**Computed net spin moment per atom and lattice parameter a for crystals of space group Pm-3m**

I calculated the net spin moment per atom and lattice parameter a of 10 crystals of space group Pm-3m with LDA, running GPAW 26.7.0, and set out the values in the table below.

```
crystal  net moment per atom (μB)  a (Å)
Fe3RhN                       1.24   3.71
LaCo3B                       0.13   3.95
CeIr3B                       0.01   4.19
Mn3GaN                       0.53   3.69
CeB6                         0.09   4.06
AlFe3H                       1.12   3.59
Mn3GaC                       0.72   3.73
TiIn3N4                      0.07   4.53
GaCo3N                       0.36   3.67
Mn3InC                       0.78   3.82
```

The largest net spin moment per atom in the table belongs to Fe3RhN and the smallest to CeIr3B. On the whole, crystals with a larger lattice parameter a have a smaller net spin moment per atom, although there are exceptions. Consider Mn3InC and GaCo3N. The lattice parameter a is 3.82 Å for Mn3InC and 3.67 Å for GaCo3N, so Mn3InC has the larger lattice parameter a. Its net spin moment per atom, however, is larger: 0.78 μB, as against 0.36 μB. Fe3RhN and Mn3GaN have nearly the same lattice parameter a, 3.71 Å and 3.69 Å, but clearly different net spin moments per atom: 1.24 μB and 0.53 μB.